For 6 tantalum vacancies, the table gives the defect formation energy and density of states near the Fermi level obtained from r2SCAN+D3(BJ) calculations in VASP.

\begin{tabular}{lrrrr}
\hline
crystal & crystal structure & defect & defect formation energy (eV) & DOS within 0.4 eV of the Fermi level (states/eV per atom) \\
\hline
Ta2PdSe3S3 & Cm & Ta vacancy (next to 4 S and 3 Se), cell of 26 atoms & 6.3 & 0.190 \\
TaWSe3S & P3m1 & Ta vacancy, cell of 23 atoms & 4.0 & 0.224 \\
Ta2Mo2Se7S & P3m1 & Ta vacancy (next to 3 S and 3 Se), cell of 35 atoms & 4.3 & 0.268 \\
Ta2Sn3Se10 & C2/m & Ta vacancy, cell of 29 atoms & 3.9 & 0.274 \\
HfTaTe4 & P-3m1 & Ta vacancy, cell of 23 atoms & 1.7 & 0.401 \\
TaSe2 & P6\_3/mmc & Ta vacancy (site 1 of 2), cell of 35 atoms & 1.1 & 0.574 \\
\hline
\end{tabular}

Taken over the whole table, a lower density of states near the Fermi level is mostly found together with a higher defect formation energy. With a defect formation energy of 4.3 eV, the Ta vacancy in Ta2Mo2Se7S exceeds the Ta vacancy in TaWSe3S (4.0 eV) in this respect, yet the density of states near the Fermi level of the Ta vacancy in Ta2Mo2Se7S, 0.268 states/eV per atom, is higher than that of the Ta vacancy in TaWSe3S, 0.224 states/eV per atom. Of the entries, 3 contain sulfur, and their mean defect formation energy is 4.9 eV, compared with 2.2 eV for the remaining crystals. Here every defect is neutral, and atoms are exchanged with the pure elements when the energies are computed.